## Computed values of volume per atom, formation energy and minimum direct gap for crystals of three elements

The table below contains 11 crystals of three elements, together with their volume per atom, formation energy and minimum direct gap as calculated in the unnamed code with r2SCAN.

```
crystal	volume per atom (Å³)	formation energy (eV/atom)	minimum direct gap (eV)
LaScO3 (R-3c)	13.292	-3.820	4.6
Hf2SnO6 (P-3m1)	10.818	-3.004	3.7
Mg7ZnO8 (Cmmm)	9.345	-2.794	4.7
NbSbO4 (P2_1/c)	14.011	-2.260	2.6
NaHO (P2_1/m)	10.472	-1.431	3.7
Zr3TiSe8 (Pmm2)	27.568	-1.379	0.9
BiBrO (Pnma)	22.440	-1.218	3.3
HgSO4 (Pmn2_1)	12.844	-1.142	2.4
Al5BP6 (Cm)	18.884	-0.604	1.9
HgCdSe2 (Pmn2_1)	29.197	-0.502	0.2
Ga2AsP (P-4m2)	21.456	-0.484	1.6
```

The formation energy is highest for Ga2AsP, at -0.484 eV/atom, and lowest for LaScO3, at -3.820 eV/atom. In most cases, the crystals with a larger minimum direct gap are those with a lower formation energy. The tendency does not hold for every pair. For HgSO4, the minimum direct gap is larger than for Zr3TiSe8 (2.4 eV and 0.9 eV), but the formation energy is higher (-1.142 eV/atom and -1.379 eV/atom).